For 10 crystals of the CsCl type, the table gives the Fermi velocity and net spin moment per atom as calculated with PBE in PySCF. Before these calculations, the structures were relaxed with PBEsol.

```
crystal,mean Fermi velocity (×10⁵ m/s),net moment per atom (μB)
DyMg,0.503,2.8
ErMg,0.668,1.3
CrNi,1.962,0.0
CoSi,2.619,0.3
FeNi,3.017,1.8
ErZn,3.250,1.6
MnNi,3.499,2.2
GdIn,4.352,3.6
GdZn,4.547,3.9
GdGa,5.034,3.6
```

The net spin moment per atom and the Fermi velocity tend to increase together across the table. The tendency does not hold for DyMg and CoSi: the net spin moment per atom of DyMg is larger (2.8 μB against 0.3 μB), but its Fermi velocity, 0.503 ×10⁵ m/s, is lower than that of CoSi, 2.619 ×10⁵ m/s.